**Band gaps computed for crystals that contain hafnium**

For 18 crystals that contain hafnium, band gaps were calculated with PBEsol using GPAW with local orbitals and are tabulated below. Structures were relaxed beforehand with PBE. The mean atomic mass requires no calculation, only the formula.

```
crystal            band gap (eV)  mean atomic mass (u)
HfSiO4 (I4_1/amd)            5.0                  45.1
Hf2GeO6 (Immm)               0.6                  58.4
ZrHfSn2Se8 (C2/m)            0.0                  94.9
ZrHf2TaO8 (Pmm2)             0.0                  63.1
HfSnPbC (P3m1)               0.0                 129.1
Hf2Te2SeS (C2/m)             0.0                 120.5
ZrHf2O6 (Immm)               3.3                  60.5
MgHfCu2Te4 (I-4)             0.9                 105.0
HfAu4S4 (I-42m)              0.0                 121.6
HfTiO4 (P2_1/m)              3.0                  48.4
ZrHfTi2O8 (C222)             2.1                  41.1
Hf2SnO6 (Immm)               1.7                  63.5
Hf2SiGeO8 (I-4)              4.2                  48.8
HfSnSe4 (Imma)               0.0                 102.2
ZrHfSiGeO8 (I-4)             4.0                  41.5
HfAl2 (P6_3/mmc)             0.0                  77.5
HfTiO4 (I-4m2)               2.1                  48.4
HfCu4S4 (I-42m)              1.4                  62.3
```

On the whole, the band gap is smaller where the mean atomic mass is higher. Compared with ZrHf2TaO8, MgHfCu2Te4 has the higher mean atomic mass (105.0 u against 63.1 u), yet its band gap of 0.9 eV is larger than the 0.0 eV of ZrHf2TaO8. For the 3 crystals that contain silicon, the band gap averages 4.4 eV. The remaining crystals average 1.0 eV. For Hf2SiGeO8 the mean atomic mass is 48.8 u and the band gap 4.2 eV, for HfTiO4 (I-4m2) they are 48.4 u and 2.1 eV. Similar mean atomic mass, clearly different band gap.